Computed change in volume per atom and distance to the site's neighbours, point defects in crystals that contain aluminium

Below are 8 point defects in crystals that contain aluminium with their change in volume per atom and distance to the site's neighbours, all calculated with PET-OMAD-S using UPET.

| crystal | crystal structure | defect | change in volume (%) | mean distance to neighbours (Å) |
|---|---|---|---|---|
| BaAl4 | I4/mmm | 3.12% Si | -0.35 | 2.6264 |
| Al3Ni | R-3m | 16.7% Cd | 4.80 | 2.7207 |
| Al3Ni2Pt | Cmmm | 8.33% Ga | 0.11 | 2.7214 |
| TaAl3 | I4/mmm | 2.08% Zn | -0.09 | 2.8002 |
| TiTaAl4 | Amm2 | Ga-doped, cell of 36 atoms | -0.12 | 2.8022 |
| Zn2Al5 | C2/m | 10% Ge | 0.85 | 2.8292 |
| Al3In4Sb7 | Cm | Bi-doped, cell of 42 atoms | 0.39 | 2.8581 |
| AlGaAu | I-4m2 | Li-doped, +4.5% biaxial strain in the (001) plane, cell of 24 atoms | -0.06 | 2.8593 |

Of these, Al3Ni with 16.7% Cd has the largest change in volume per atom (4.80 %) and BaAl4 with 3.12% Si the smallest change in volume per atom (-0.35 %). Here the distance to the site's neighbours does not follow the change in volume per atom in any clear pattern.